Below are the energy above the bulk and mean nearest-neighbour distance for 16 single layers, calculated with MACE-MPA-0+D3(BJ) as implemented in MACE.

```
crystal,energy above the bulk (J/m²),mean nearest-neighbour distance (Å)
Bi3SbTe6,0.49,3.06
ZrTe5,0.42,2.90
Bi4Te3S3,0.35,2.87
NaGeI3,0.31,2.80
In8Te2Se5S,0.29,2.67
Bi2BrClO2,0.35,2.60
YSiTe3,0.39,2.60
As2Se3,0.36,2.53
PtSnSe2S2,0.47,2.48
W2MoSe2S4,0.53,2.44
VReTeS3,0.59,2.42
BaSnF4,0.31,2.35
Cu2WSe2S2,0.49,2.31
CuCl2,0.18,2.29
Ga2NiS4,0.32,2.28
SnPbO2,0.43,2.28
```

Of all the entries, VReTeS3 shows the highest energy above the bulk (0.59 J/m²) and CuCl2 the lowest (0.18 J/m²). Sorting by mean nearest-neighbour distance tells little about the energy above the bulk here, as the two do not appear to be related. Cu2WSe2S2 and Ga2NiS4 have nearly the same mean nearest-neighbour distance (2.31 Å and 2.28 Å), yet their energy above the bulk differs clearly, at 0.49 J/m² and 0.32 J/m².